## Table of change in volume per atom, density of states near the Fermi level and distance to the site's neighbours for point defects in crystals that contain hafnium

The table lists change in volume per atom, density of states near the Fermi level and distance to the site's neighbours for 14 point defects in crystals that contain hafnium, calculated at the PBE+D3(BJ) level with GPAW.

```
crystal      crystal structure                      defect  change in volume (%)  DOS within 0.4 eV of the Fermi level (states/eV per atom)  mean distance to neighbours (Å)
HfTiTe2Se2                P3m1  Sb-doped, cell of 24 atoms                  −0.9                                                      0.394                             2.84
ZrHfBr3Cl3                P31m                    16.7% Se                   1.2                                                      0.135                             2.55
ZrHf2Te2Se4               C2/m                      25% Sb                  −0.9                                                      0.364                             2.91
ZrHfTeS3                  P3m1                    16.7% As                  −1.9                                                      0.328                             2.75
HfNbS4                   P-3m1                      25% Bi                   8.7                                                      0.417                             3.03
HfSiTe                  P4/nmm  Br-doped, cell of 24 atoms                   1.4                                                      0.232                             2.85
HfWS4                    P-6m2                       25% P                  −2.5                                                      0.257                             2.72
Hf3TeSe3S2                P3m1  Sb-doped, cell of 36 atoms                   0.4                                                      0.227                             2.88
Hf2TeSe3                 P-3m1                    12.5% Nb                  −2.5                                                      0.258                             2.69
HfTiSe2S2                   Pm  Bi-doped, cell of 24 atoms                   1.2                                                      0.409                             3.02
HfTeSe                    P3m1  Sb-doped, cell of 27 atoms                   0.1                                                      0.267                             2.84
Hf4Te3Se5                   Cm                       10% P                  −2.1                                                      0.214                             2.54
HfTeS                     P3m1   P-doped, cell of 27 atoms                  −0.3                                                      0.186                             2.52
ZrHfTe3Se                 P3m1  As-doped, cell of 36 atoms                  −0.7                                                      0.297                             2.63
```

- The distances to the site's neighbours span 2.52 Å (P-doped HfTeS) to 3.03 Å (HfNbS4 with 25% Bi).
- The density of states near the Fermi level tends to follow the distance to the site's neighbours: a larger distance to the site's neighbours usually comes with a higher density of states near the Fermi level.
- Compare Sb-doped Hf3TeSe3S2 with As-doped ZrHfTe3Se: the distance to the site's neighbours is 2.88 Å against 2.63 Å, while the density of states near the Fermi level is 0.227 states/eV per atom against 0.297 states/eV per atom, so the density of states near the Fermi level of Sb-doped Hf3TeSe3S2 is lower despite its larger distance to the site's neighbours.
- The distance to the site's neighbours barely separates Sb-doped HfTiTe2Se2 (2.84 Å) from Br-doped HfSiTe (2.85 Å). The density of states near the Fermi level does: 0.394 states/eV per atom against 0.232 states/eV per atom.